Computed mean nearest-neighbour distance and density across crystals of space group C2

Calculations with HISS in the unnamed plane-wave code give the mean nearest-neighbour distance and density shown here. The set holds 10 crystals of space group C2.

```
crystal        mean nearest-neighbour distance (Å)  density (g/cm³)
Al2Cu2SeS3                                  2.2876            3.835
Li2Al2SeS3                                  2.3109            2.477
Cd2Ge2AsP3                                  2.3900            4.911
Cd2Ge2As3P                                  2.4231            5.391
Ga2CuAgTe2S2                                2.4262            5.407
Al2GaInB2Sb6                                2.5077            5.348
Ga2CuAgTe2Se2                               2.5085            5.784
TiTaSi3Ge                                   2.5321            7.435
In2Ag2TeSe3                                 2.6319            5.747
Cu3Au2Sn                                    2.6809           12.551
```

At the top of the range is Cu3Au2Sn, with the largest mean nearest-neighbour distance: 2.6809 Å. At the bottom is Al2Cu2SeS3, with 2.2876 Å. There is a tendency here. Crystals with a larger mean nearest-neighbour distance mostly show a higher density too. Not every crystal fits. Li2Al2SeS3 has a larger mean nearest-neighbour distance than Al2Cu2SeS3 (2.3109 Å against 2.2876 Å), but a lower density (2.477 g/cm³ against 3.835 g/cm³).